The following table lists 12 point defects in crystals that contain ruthenium together with their change in volume per atom, density of states near the Fermi level and substitution energy, values that were obtained from PBEsol calculations carried out in the unnamed code.

```
crystal,crystal structure,defect,change in volume (%),DOS within 0.4 eV of the Fermi level (states/eV per atom),substitution energy (eV)
RuO3,P6_322,"P-doped, cell of 24 atoms",3.5,0.5,-2.10
Al4CuRu,I422,"Ni-doped, cell of 24 atoms",0.2,0.5,-0.80
NbRu3,P4/mmm,"Ni-doped, −1.6% biaxial strain in the (001) plane, cell of 32 atoms",-0.4,1.0,-0.35
Ta2RuW,P4/mmm,"Hf-doped, cell of 32 atoms",0.4,0.5,-0.21
Ru6WMo,P-6m2,"Co-doped, cell of 24 atoms",-1.0,0.9,0.06
Ta4Ru3W,I4/mmm,"Nb-doped, cell of 32 atoms",0.0,0.9,0.21
Al2CuRu,P4/mmm,"Ga-doped, cell of 32 atoms",0.1,0.3,0.56
Rh2Ru5,C2/m,"Au-doped, cell of 35 atoms",0.7,1.0,0.69
TiVRuC,P-3m1,"Cl-doped, cell of 32 atoms",2.3,0.7,1.65
YAlRu3Si,P-6m2,"Ti-doped, cell of 36 atoms",-1.0,0.9,2.03
BaRuO3,P6_3/mmc,"S-doped, cell of 30 atoms",4.2,0.7,2.93
Co3Ru2Si5,P4/mmm,"Ga-doped, cell of 40 atoms",1.9,0.5,2.99
```

The highest substitution energy in the table is found for Ga-doped Co3Ru2Si5, namely 2.99 eV, and the lowest for P-doped RuO3, namely −2.10 eV. The change in volume per atom offers little guidance as to the substitution energy here, since the two show no clear connection across the table. Each defect is neutral, and its energy is calculated for atoms exchanged with the pure elements.